## Computed ionisation energy, band gap and electron affinity for single layers

Listed here are 11 single layers with their ionisation energy, band gap and electron affinity, calculated with LDA in VASP 6.6.1. Before these calculations, the structures were relaxed with PBE.

```json
[
  {"crystal": "MoO3", "ionisation energy (eV)": 8.807, "band gap (eV)": 1.9, "electron affinity (eV)": 6.955},
  {"crystal": "MgSnI6", "ionisation energy (eV)": 6.611, "band gap (eV)": 1.0, "electron affinity (eV)": 5.657},
  {"crystal": "MoS3", "ionisation energy (eV)": 6.682, "band gap (eV)": 1.1, "electron affinity (eV)": 5.561},
  {"crystal": "MgSnBr6", "ionisation energy (eV)": 7.514, "band gap (eV)": 2.0, "electron affinity (eV)": 5.560},
  {"crystal": "ZnHgCl4", "ionisation energy (eV)": 7.661, "band gap (eV)": 2.4, "electron affinity (eV)": 5.310},
  {"crystal": "SnBi2Te4", "ionisation energy (eV)": 5.382, "band gap (eV)": 0.7, "electron affinity (eV)": 4.720},
  {"crystal": "ZnHgI4", "ionisation energy (eV)": 6.482, "band gap (eV)": 1.9, "electron affinity (eV)": 4.615},
  {"crystal": "SrCdBr4", "ionisation energy (eV)": 7.550, "band gap (eV)": 3.0, "electron affinity (eV)": 4.592},
  {"crystal": "SrCa3Cd4Br16", "ionisation energy (eV)": 7.629, "band gap (eV)": 3.1, "electron affinity (eV)": 4.544},
  {"crystal": "CaCdBr4", "ionisation energy (eV)": 7.617, "band gap (eV)": 3.1, "electron affinity (eV)": 4.517},
  {"crystal": "Mo2SeS3", "ionisation energy (eV)": 5.999, "band gap (eV)": 1.6, "electron affinity (eV)": 4.383}
]
```

Crystals with a higher ionisation energy mostly have a larger band gap as well. MoO3 and SrCdBr4 go against this tendency. The ionisation energy of MoO3 is higher (8.807 eV against 7.550 eV), yet its band gap is smaller (1.9 eV against 3.0 eV).

With almost equal ionisation energies (7.514 eV and 7.629 eV), MgSnBr6 and SrCa3Cd4Br16 still differ in band gap: 2.0 eV against 3.1 eV. The 3 crystals that contain cadmium have a mean band gap of 3.1 eV. The others have a mean of 1.6 eV.